## Table of shear modulus, minimum direct gap and longitudinal speed of sound for crystals of space group C2

Calculations with PBEsol in GPAW gave the shear modulus, minimum direct gap and longitudinal speed of sound of 8 crystals of space group C2 shown in the table.

| crystal | shear modulus (GPa) | minimum direct gap (eV) | longitudinal speed of sound (km/s) |
|---|---|---|---|
| HfTiSe2S2 | 8 | 1.656 | 2.278 |
| Cs2AlGaS4 | 8 | 3.162 | 2.854 |
| Li2Ga2TeS3 | 18 | 2.428 | 4.308 |
| Si3SnO8 | 23 | 3.534 | 3.818 |
| Zn2Si2As3P | 47 | 1.029 | 5.654 |
| Al3GaFe2 | 89 | 0.630 | 6.956 |
| Si5Ge2C3 | 106 | 0.484 | 8.627 |
| Al3GaOs2 | 117 | 0.946 | 5.828 |

- Minimum direct gap ranges from 0.484 eV for Si5Ge2C3 to 3.534 eV for Si3SnO8.
- Minimum direct gap and longitudinal speed of sound tend to move in opposite directions across the table.
- Si3SnO8 departs from the tendency relative to HfTiSe2S2: minimum direct gap 3.534 eV against 1.656 eV, longitudinal speed of sound 3.818 km/s against 2.278 km/s. Its longitudinal speed of sound is thus higher although its minimum direct gap is larger.
- Mean minimum direct gap: 2.415 eV for the 3 crystals that contain sulfur, 1.325 eV for the rest.

Some of these crystals exist only on paper. Calculations of this kind cannot show which of them can be made.